Films that contain oxygen compared by electron affinity, band gap and ionisation energy

Below are 9 films that contain oxygen. For each, the table gives electron affinity, band gap and ionisation energy, calculated with RPBE in SIESTA 5.4.2. Each crystal structure was first relaxed with PBEsol, then used in these calculations.

| crystal | crystal structure | film | electron affinity (eV) | band gap (eV) | ionisation energy (eV) |
|---|---|---|---|---|---|
| LiAlO2(001) | P4_12_12 | 11.0 Å | 2.2 | 4.017 | 6.2 |
| LaMg2TaO6(11-20) | R-3 | 5.6 Å | 2.0 | 3.686 | 5.6 |
| Mg5ZnO6(100) | C2/m | 6.3 Å | 1.3 | 3.384 | 4.7 |
| PbSO3(010) | P2_1/m | 5.3 Å | 2.5 | 3.376 | 5.9 |
| TiO2(110) | C2/m | 7.1 Å | 4.3 | 2.843 | 7.1 |
| Ti3Zn2O8(0001) | R-3m | 14.1 Å | 4.0 | 2.297 | 6.3 |
| NbGaO4(010) | Cmmm | 10.0 Å | 5.3 | 1.654 | 7.0 |
| GeSnO4(001) | P2_1/c | 7.4 Å | 6.1 | 0.928 | 7.1 |
| InCu3O2(0001) | R-3m | 13.0 Å | 3.8 | 0.301 | 4.1 |

As a rule, a larger electron affinity goes with a higher ionisation energy. Some crystals may not follow it. Take InCu3O2(0001) and LiAlO2(001). InCu3O2(0001) has the larger electron affinity, 3.8 eV against 2.2 eV. But its ionisation energy is lower, 4.1 eV against 6.2 eV.